## Results for crystals with the spinel structure: minimum direct gaps

Runs with LAK in VASP 6.6.1 give the minimum direct gaps of 8 crystals with the spinel structure shown below. All structures were relaxed with r2SCAN before these calculations. The mean atomic mass is not a calculated result. It follows from the formula.

| crystal | minimum direct gap (eV) | mean atomic mass (u) |
|---|---|---|
| CdAl2O4 | 3.638 | 33 |
| Sc2CdO4 | 3.584 | 38 |
| MgRh2O4 | 1.780 | 42 |
| Ga2CdO4 | 2.654 | 45 |
| MgIn2O4 | 2.824 | 45 |
| CaIn2O4 | 2.792 | 48 |
| ZnRh2O4 | 1.598 | 48 |
| CdRh2O4 | 1.467 | 55 |

- The minimum direct gap is largest for CdAl2O4, at 3.638 eV, and smallest for CdRh2O4, at 1.467 eV.
- As a rule, where the mean atomic mass is higher, the minimum direct gap is smaller.
- Exceptions exist, among them CaIn2O4 and MgRh2O4. The mean atomic mass of CaIn2O4 is higher (48 u versus 42 u), while its minimum direct gap is larger (2.792 eV versus 1.780 eV).
- The 3 crystals that contain rhodium have a mean minimum direct gap of 1.615 eV, the rest 3.098 eV.